For 7 sheets that contain tellurium we compute the work function and density of states near the Fermi level with LDA in GPAW. The table gives the values.

| crystal | form | work function (eV) | DOS within 0.2 eV of the Fermi level (states/eV per atom) |
|---|---|---|---|
| Bi2TeI2 | single layer | 4.76 | 0.55 |
| In2SnTe4 | single layer | 5.09 | 0.25 |
| HfTe2 | 3 layers | 5.02 | 0.29 |
| TiTe2 | single layer | 5.00 | 0.50 |
| La2TeI2 | single layer | 4.01 | 0.48 |
| Al2TeI2 | single layer | 4.04 | 0.35 |
| SnTe2 | single layer | 5.19 | 0.50 |

In this table the density of states near the Fermi level and the work function show no clear relation. Bi2TeI2 gives the highest density of states near the Fermi level, 0.55 states/eV per atom. At the other end, In2SnTe4 gives 0.25 states/eV per atom.